The band gap, density and volume per atom shown here for 13 crystals that contain zinc come from PBEsol+D3(BJ) calculations run in SIESTA. Band gaps calculated with PBEsol+D3(BJ) are usually smaller than measured ones.

```
crystal,band gap (eV),density (g/cm³),volume per atom (Å³)
Cu2ZnSnSe4 (I-4),0.00,5.756,22.614
Zn2Cu4GeSnSe8 (C2),0.00,5.690,22.034
Zn4TeSeS2 (P-42m),1.26,5.023,21.994
Zn2SeS (P-4m2),1.82,4.839,20.742
Zn6Cd2SeS7 (Cm),1.69,4.617,20.691
Mg2ZnCdO4 (P3m1),0.90,4.724,12.759
ZnO (wurtzite),0.97,5.829,11.591
ZnSnO3 (R32),1.02,6.777,11.374
Zn2Al3InO8 (Cm),2.31,5.185,10.397
MgZn7O8 (Fm-3m),1.36,6.761,9.363
Mg5ZnO6 (Cmmm),2.93,4.206,9.307
ZnCO3 (R-3c),3.75,4.497,9.260
ZnH2SO5 (P-1),4.66,3.586,9.232
```

- Of all entries, ZnSnO3 has the highest density, at 6.777 g/cm³, and ZnH2SO5 the lowest, at 3.586 g/cm³.
- Crystals with a larger band gap mostly have a lower density.
- MgZn7O8 and Mg2ZnCdO4 go against this tendency. The band gap of MgZn7O8 is larger (1.36 eV against 0.90 eV), but its density is higher (6.761 g/cm³ against 4.724 g/cm³).
- The 3 crystals that contain tin have a mean density of 6.074 g/cm³, the others one of 4.927 g/cm³.